The table lists the mean nearest-neighbour distance, elastic constant C12 and shear modulus of 13 crystals that contain cadmium, calculated with PET-OMat-S in UPET 0.3.1.

| crystal | mean nearest-neighbour distance (Å) | C12 (GPa) | shear modulus (GPa) |
|---|---|---|---|
| Cd3TeS2 (P3m1) | 2.614 | 33.3 | 14.07 |
| ZnCd3Se4 (P-43m) | 2.575 | 38.9 | 17.86 |
| Zn2Cd4Se3S3 (P3m1) | 2.513 | 40.1 | 18.57 |
| MnCdTeSe (P3m1) | 2.832 | 40.7 | 7.76 |
| CdCoC2S6 (R-3) | 1.876 | 41.3 | 22.85 |
| Mg4Cd4Se3S5 (R3m) | 2.536 | 41.8 | 16.79 |
| YCd2Si2 (P-3m1) | 2.728 | 42.6 | 29.78 |
| CdCuAgSnSe4 (I-4) | 2.517 | 43.6 | 15.92 |
| CdCu2HgS4 (P3m1) | 2.372 | 50.0 | 14.93 |
| Al2CdSe4 (spinel) | 2.604 | 56.1 | 25.70 |
| Al4CdPt (R-3m) | 2.564 | 69.2 | 26.08 |
| ScAlCdCu (F-43m) | 2.834 | 70.0 | 33.69 |
| CdCuO2 (P4/mmm) | 2.270 | 118.8 | 31.07 |

We find no clear link between the elastic constant C12 and the mean nearest-neighbour distance in this set. For MnCdTeSe and CdCoC2S6, the mean nearest-neighbour distance differs clearly (2.832 Å and 1.876 Å), although the elastic constant C12 is nearly the same (40.7 GPa and 41.3 GPa).